The table lists band gaps for 12 crystals that contain scandium, calculated at the SCAN level with VASP. Structures used here come from an earlier relaxation with PBE. Unlike the other columns, the mean atomic mass follows directly from the formula.

| crystal | structure | band gap (eV) | mean atomic mass (u) |
|---|---|---|---|
| Sc2GaH9 | P-3m1 | 2.40 | 14 |
| Sc3InO6 | Cm | 3.87 | 35 |
| Sc2InN3 | Immm | 1.56 | 41 |
| ScTe | NiAs type | 0.00 | 86 |
| Sc4AlIn2N7 | Imm2 | 1.46 | 38 |
| ScNbS3 | R-3 | 0.00 | 47 |
| ScTaO4 | Cmmm | 2.89 | 48 |
| ScTaInC | P-3m1 | 0.00 | 88 |
| KScZr2O6 | Pmm2 | 3.43 | 36 |
| ScRh6AsP3 | P-6 | 0.00 | 75 |
| ScCo6AsP3 | P-6m2 | 0.00 | 51 |
| YSc2GaN4 | R-3m | 0.87 | 38 |

The mean atomic mass tends to run against the band gap: a larger band gap usually comes with a lower mean atomic mass. Compare ScTaO4 with YSc2GaN4: the band gap is 2.89 eV against 0.87 eV, while the mean atomic mass is 48 u against 38 u, so the mean atomic mass of ScTaO4 is higher despite its larger band gap. KScZr2O6 is also an exception: its band gap of 3.43 eV is larger than the 2.40 eV of Sc2GaH9, yet its mean atomic mass of 36 u is higher than that of Sc2GaH9 (14 u). For the 3 crystals that contain oxygen, the mean band gap comes to 3.40 eV, while the other crystals give 0.70 eV.